Computed mean nearest-neighbour distance and formation energy for crystals that contain tantalum

For 10 crystals that contain tantalum, the table reports the mean nearest-neighbour distance and formation energy as calculated with SevenNet-0 in SevenNet 0.13.0. The formula of each crystal fixes its mean atomic mass, so this column is not a calculated result.

| crystal | structure | mean nearest-neighbour distance (Å) | mean atomic mass (u) | formation energy (eV/atom) |
|---|---|---|---|---|
| NaTaO3 | Pnma | 2.09 | 50.39 | -2.69 |
| Ba2TaSbO6 | P4/mmm | 2.25 | 67.34 | -2.51 |
| TaNb5N6 | Imm2 | 2.23 | 60.79 | -1.00 |
| Ta2BP | R-3m | 2.36 | 100.92 | -0.89 |
| Hf2Ta5C7 | I4/mmm | 2.24 | 96.13 | -0.76 |
| HfTaIr6 | Fm-3m | 2.79 | 189.09 | -0.75 |
| TaIr3 | Cu3Au type | 2.78 | 189.40 | -0.68 |
| TiTaSi2Ge2 | C2 | 2.61 | 71.71 | -0.44 |
| TaAl3 | I4/mmm | 2.72 | 65.47 | -0.32 |
| Ta2Ni | antifluorite | 2.57 | 140.20 | 0.20 |

The mean nearest-neighbour distance and the formation energy mostly rise together: a larger mean nearest-neighbour distance usually comes with a higher formation energy. Against the trend, the formation energy of HfTaIr6 is lower than that of Ta2Ni, -0.75 eV/atom against 0.20 eV/atom, although its mean nearest-neighbour distance is larger, 2.79 Å against 2.57 Å. The mean nearest-neighbour distance hardly differs between Ba2TaSbO6 and TaNb5N6, at 2.25 Å and 2.23 Å, while the formation energy differs clearly, at -2.51 eV/atom and -1.00 eV/atom.